## Calculated c-axis phonon-limited resistivity at 300 K, volume per atom and electron–phonon coupling constant of crystals that contain zirconium

The table gives the c-axis phonon-limited resistivity at 300 K, volume per atom and electron–phonon coupling constant of 7 crystals that contain zirconium, all of which I computed at the PBEsol level using the unnamed plane-wave code.

```
crystal     structure  c-axis phonon-limited resistivity at 300 K (μΩ cm)  volume per atom (Å³)  electron–phonon coupling λ
ZrHf2TaN4       I-4m2                                                  24                11.235                       1.316
ZrTi3N4        P4/mmm                                                  22                10.028                       0.820
ZrHf3N4        P4/mmm                                                  13                11.501                       0.699
Zr4CN2          I-4m2                                                  40                13.868                       0.696
ZrNi2Sb      P6_3/mmc                                                 140                15.499                       0.441
ZrNbMoC2          R3m                                                  25                12.954                       0.350
ZrHf3Al2C2       P3m1                                                  48                16.456                       0.217
```

Of all entries, ZrHf3Al2C2 has the largest volume per atom (16.456 Å³) and ZrTi3N4 the smallest (10.028 Å³). As a rule, though not without exceptions, the crystals with a larger volume per atom are those whose electron–phonon coupling constant is smaller. An exception is found for ZrHf2TaN4 and ZrTi3N4: the volume per atom of ZrHf2TaN4 is larger (11.235 Å³ against 10.028 Å³), yet its electron–phonon coupling constant is larger (1.316 against 0.820). I find a mean volume per atom of 11.658 Å³ for the 4 crystals that contain nitrogen, and of 14.970 Å³ for all others.